## Mean nearest-neighbour distance, Poisson's ratio and Young's modulus of crystals that contain tellurium

For this table I ran VASP with rev-vdW-DF2 on 6 crystals that contain tellurium and took their mean nearest-neighbour distance, Poisson's ratio and Young's modulus from the output. Keep in mind that the mean atomic mass is not a computed result. It is fixed by the composition.

```
crystal  structure  mean nearest-neighbour distance (Å)  mean atomic mass (u)  Poisson's ratio  Young's modulus (GPa)
ReWTe4       P-6m2                               2.7208                 146.7            0.260                  47.61
HfTe2         Pa-3                               2.8997                 144.6            0.327                  72.08
WMoTe4       P-6m2                               2.7340                 131.7            0.185                  75.91
TiTe2    CdI2 type                               2.7671                 101.0            0.231                  56.82
Ga2TeSe        R3m                               2.5231                  86.5            0.252                  39.90
Al2TeSe     P6_3mc                               2.5656                  65.1            0.252                  39.93
```

- Of all the crystals here, HfTe2 has the largest mean nearest-neighbour distance, 2.8997 Å, and Ga2TeSe the smallest mean nearest-neighbour distance, 2.5231 Å.
- As far as I can see, mean nearest-neighbour distance and Young's modulus tend to rise together here.
- I'd point out HfTe2 and WMoTe4 as a counterexample. HfTe2 has a mean nearest-neighbour distance of 2.8997 Å and WMoTe4 one of 2.7340 Å, while their Young's moduli are 72.08 GPa and 75.91 GPa, so the Young's modulus of HfTe2 is lower.
- Although ReWTe4 and WMoTe4 are about level in mean nearest-neighbour distance, at 2.7208 Å and 2.7340 Å, they are well apart in Young's modulus, at 47.61 GPa and 75.91 GPa.